Table of density of states near the Fermi level and distance to the site's neighbours for point defects in crystals that contain copper

Listed here are 12 point defects in crystals that contain copper with their density of states near the Fermi level and distance to the site's neighbours, as calculated with PBE in GPAW.

```
crystal	crystal structure	defect	DOS within 0.4 eV of the Fermi level (states/eV per atom)	mean distance to neighbours (Å)
Co3Cu	P-6m2	16.7% Ni	1.01	2.4880
CuRh2Se4	spinel	12.5% As	0.44	2.4395
Al5CuIr	P-6m2	10% Au	0.41	2.9042
CuTe	–	12.5% P, sheet	0.41	2.3940
Cu3AsSe4	I-42m	W-doped, cell of 32 atoms	0.39	2.3847
Cu3SbS4	I-42m	8.33% Zn	0.38	2.3744
Al5Cu3	Pm	16.7% Ag	0.33	2.7818
CuSi2P3	P3m1	Ge-doped, cell of 24 atoms	0.33	2.3829
AlCu3	Cu3Au type	Cd-doped, cell of 32 atoms	0.30	2.7132
Cu	P6_3/mmc	25% Zn	0.29	2.6273
SrCuP	P6_3/mmc	25% Cd	0.27	2.4296
Be2Cu	cubic Laves	25% Pd	0.18	2.5557
```

I find the highest density of states near the Fermi level for Co3Cu with 16.7% Ni and the lowest for Be2Cu with 25% Pd, at 1.01 states/eV per atom and 0.18 states/eV per atom respectively. In this table the distance to the site's neighbours and the density of states near the Fermi level show no clear relation.